# Calculated maximum zone-centre phonon frequency without LO shift, mean nearest-neighbour distance and formation energy of crystals of four elements

Listed below are 15 crystals of four elements together with their maximum zone-centre phonon frequency without LO shift, mean nearest-neighbour distance and formation energy. These quantities were computed at the PET-OMat-S level, and UPET 0.3.1 was used for all calculations.

| crystal | max. phonon at Γ, no LO shift (cm⁻¹) | mean nearest-neighbour distance (Å) | formation energy (eV/atom) |
|---|---|---|---|
| B4AsP2N (Amm2) | 906.0 | 1.80 | -0.1175 |
| Li2Co3Ni3C2 (P-4m2) | 733.5 | 2.01 | -0.0265 |
| Sr2GaPN4 (P4mm) | 973.6 | 2.02 | -0.4997 |
| HfCrCN (P3m1) | 771.6 | 2.12 | -0.5073 |
| Hf2TiCN2 (Imm2) | 628.4 | 2.22 | -1.5435 |
| Sc3AlInN5 (R3m) | 664.7 | 2.22 | -1.3089 |
| YSc3AlN5 (R3m) | 647.2 | 2.24 | -1.6951 |
| Co2Ni6Si3Ge (P3m1) | 384.4 | 2.33 | -0.4032 |
| NiPd2RuSi8 (Cm) | 373.6 | 2.41 | -0.2914 |
| Mn4GaCo2Si (P-4m2) | 339.6 | 2.45 | -0.2805 |
| Al4Co2NiPt (P4/mmm) | 355.9 | 2.51 | -0.6914 |
| Ti3VAl6Ni2 (P2/m) | 371.6 | 2.57 | -0.4335 |
| CrFeRh4Ge2 (R-3m) | 233.2 | 2.59 | -0.2713 |
| BaNi2GeSn (I4mm) | 240.4 | 2.62 | -0.4047 |
| Zr2InNiAu (Cmmm) | 241.7 | 2.70 | -0.5375 |

The highest maximum zone-centre phonon frequency without LO shift in the table is found for Sr2GaPN4 (973.6 cm⁻¹), and the lowest for CrFeRh4Ge2 (233.2 cm⁻¹). On the whole, crystals with a larger mean nearest-neighbour distance are found to have a lower maximum zone-centre phonon frequency without LO shift. Contrary to this tendency, Ti3VAl6Ni2 has a larger mean nearest-neighbour distance than Mn4GaCo2Si (2.57 Å against 2.45 Å), while its maximum zone-centre phonon frequency without LO shift is higher (371.6 cm⁻¹ against 339.6 cm⁻¹). Likewise, Zr2InNiAu has a larger mean nearest-neighbour distance than CrFeRh4Ge2 (2.70 Å and 2.59 Å, respectively), yet the maximum zone-centre phonon frequency without LO shift of Zr2InNiAu is higher (241.7 cm⁻¹ compared with 233.2 cm⁻¹). When the crystals are grouped, the 6 that contain nitrogen show a mean maximum zone-centre phonon frequency without LO shift of 765.2 cm⁻¹, while the remainder show 363.8 cm⁻¹.